### Crystals that contain fluorine: volume per atom and minimum optical phonon frequency

The volume per atom and minimum optical phonon frequency shown here were calculated for 9 crystals that contain fluorine with UPET 0.3.1 at the PET-MAD-S 1.6 level.

| crystal | structure | volume per atom (Å³) | min. optical phonon at Γ (cm⁻¹) |
|---|---|---|---|
| BaAsF | Cmcm | 23.91 | 71 |
| Cs2NaYF6 | Fm-3m | 18.35 | 79 |
| Al4As3F3 | Cm | 17.98 | −31 |
| SrCaF4 | P4/mmm | 14.84 | 150 |
| Na2CaZnF6 | P4/mmm | 14.84 | −128 |
| BaLiGaF6 | P312 | 14.53 | 53 |
| Cu2PF | P-4m2 | 13.89 | −80 |
| Li4AgF5 | I4/mmm | 10.60 | −152 |
| Be3CdF8 | C2/m | 9.05 | −372 |

A larger volume per atom tends to come with a higher minimum optical phonon frequency. BaAsF and SrCaF4 go against this. BaAsF has the larger volume per atom (23.91 Å³ against 14.84 Å³), yet its minimum optical phonon frequency, 71 cm⁻¹, is lower than that of SrCaF4, 150 cm⁻¹. At 150 cm⁻¹, the minimum optical phonon frequency of SrCaF4 is the highest in the table. At −372 cm⁻¹, that of Be3CdF8 is the lowest. Where the table shows a negative phonon frequency, the mode is imaginary and the structure is not stable in this form.